## Work function and surface energy of films that contain nitrogen

So what's in the table: 8 films that contain nitrogen, with work function and surface energy for each, worked out using PBE in Quantum ESPRESSO 7.5.

| crystal | crystal structure | film | work function (eV) | surface energy (J/m²) |
|---|---|---|---|---|
| HfWN2(11-20) | P-6m2 | 5.5 Å | 3.3 | 0.739 |
| Ti6CN5(001) | Cmmm | 6.4 Å | 2.9 | 1.176 |
| Ti3MoN2(010) | Imm2 | 8.4 Å | 3.6 | 1.867 |
| TiMo3N2(100) | Imm2 | 4.2 Å | 3.6 | 1.980 |
| Hf2NbN3(10-10) | P-3m1 | 8.3 Å | 4.0 | 2.385 |
| HfTiN2(100) | P4/nmm | 6.3 Å | 3.4 | 2.605 |
| ZrHfN2(010) | C2/m | 4.8 Å | 3.5 | 2.733 |
| Zr4C3N(11-20) | R-3m | 8.3 Å | 3.3 | 3.090 |

Of all the crystals listed, Zr4C3N(11-20) comes out with the highest surface energy, 3.090 J/m², while HfWN2(11-20) has the lowest, 0.739 J/m². There's no obvious trend connecting work function with surface energy in these data.